Calculated effective hole mass, effective electron mass, layer spacing and mean nearest-neighbour distance of sheets that contain tellurium

Below are 6 sheets that contain tellurium, each with its effective hole mass, effective electron mass, layer spacing and mean nearest-neighbour distance as calculated with rev-vdW-DF2 in Quantum ESPRESSO 7.5.

\begin{tabular}{lrrrrr}
\hline
crystal & form & hole mass (mₑ) & electron mass (mₑ) & layer spacing (Å) & mean nearest-neighbour distance (Å) \\
\hline
MoTe2 & 3 layers & 1.88 & 0.531 & 7.09 & 2.729 \\
WTe2 & 2 layers & 0.42 & 0.464 & 7.10 & 2.735 \\
Bi3SbTe6 & 2 layers & 0.27 & 0.083 & 10.31 & 3.081 \\
GeBi2Te4 & 2 layers & 0.27 & 0.097 & 13.86 & 3.042 \\
InSiTe3 & 3 layers & 0.29 & 0.250 & 7.12 & 2.592 \\
GeSnBi4Te8 & 2 layers & 0.31 & 0.098 & 13.87 & 3.060 \\
\hline
\end{tabular}

A larger effective electron mass tends to go with a larger effective hole mass in this table. InSiTe3 departs from this tendency: its effective electron mass is larger than that of GeSnBi4Te8 (0.250 mₑ against 0.098 mₑ), yet its effective hole mass is smaller (0.29 mₑ against 0.31 mₑ).